The following data cover 12 crystals of four elements. Their band gaps were calculated with PBEsol+U, using SIESTA. Each structure had first been relaxed with r2SCAN. Unlike the other values, the mean atomic mass is fixed by the formula and was not calculated. Not all of the crystals considered here are necessarily obtainable in practice, as calculations of this kind cannot show that. Some are purely hypothetical.

\begin{tabular}{lrr}
\hline
crystal & mean atomic mass (u) & band gap (eV) \\
\hline
HfTiPb2O6 (I4mm) & 73.7 & 2.310 \\
CuAgSb2S4 (Pmn2\_1) & 67.9 & 0.949 \\
Ba3HfTi2O9 (P4/mmm) & 55.3 & 2.101 \\
BaTi2PbO6 (Amm2) & 53.6 & 2.159 \\
Ba3Ti2SnO9 (P4/mmm) & 51.4 & 2.125 \\
Sr2TiSnO6 (Fm-3m) & 43.8 & 3.117 \\
ZrHfTi2O8 (P2) & 41.1 & 3.347 \\
Sr2ZrTiO6 (P4/mmm) & 41.0 & 2.188 \\
BaCaTi2O6 (P4/mmm) & 36.9 & 2.130 \\
V2GaInO8 (P-1) & 34.5 & 2.040 \\
TaVAl2O8 (I-4) & 34.5 & 2.196 \\
Ca2ZrTiO6 (P4/mmm) & 31.5 & 2.029 \\
\hline
\end{tabular}

The largest band gap in the table belongs to ZrHfTi2O8, at 3.347 eV, and the smallest to CuAgSb2S4, at 0.949 eV. Judged from this table, mean atomic mass and band gap are not related in any obvious manner. ZrHfTi2O8 and Sr2ZrTiO6 have nearly the same mean atomic mass (41.1 u and 41.0 u) but clearly different band gaps (3.347 eV and 2.188 eV).